This table collects 12 crystals that contain tin together with their elastic constant C13 and Young's modulus. The values come from calculations with PET-MAD-S 1.6, run in UPET 0.3.1.

```
crystal,structure,C13 (GPa),Young's modulus (GPa)
Si4Ge2SnC,P3m1,51.8,110
MgSnN2,R3m,55.6,164
AuPdSnSb,P3m1,61.6,45
Ge3Sn3P8,P-6,17.3,53
GeSn2Te2Se,P3m1,20.0,45
Ca4SnBi,P4mm,19.1,51
GeSn5C4,R3m,59.4,138
Ge8Sn4Te8Se3S,P3m1,20.2,49
Si4SnC5,I-4m2,122.4,361
CdSnAs2,I-42d,44.9,58
Cu2WSnO6,R-3,146.3,215
CdSnTeSe,P3m1,15.4,17
```

Of all the crystals in the table, Cu2WSnO6 has the highest elastic constant C13, 146.3 GPa, and CdSnTeSe has the lowest, 15.4 GPa. As a general tendency, the elastic constant C13 is higher where the Young's modulus is higher.

CdSnAs2 and AuPdSnSb go against this. With 58 GPa, CdSnAs2 has the higher Young's modulus (for AuPdSnSb it is 45 GPa), but the elastic constant C13 of CdSnAs2, 44.9 GPa, is lower than that of AuPdSnSb, 61.6 GPa. On average, the elastic constant C13 is 18.5 GPa for the 3 crystals that contain selenium and 64.3 GPa for the remaining ones. These results don't tell us which crystals can be made in practice. Some of the crystals here exist only on paper.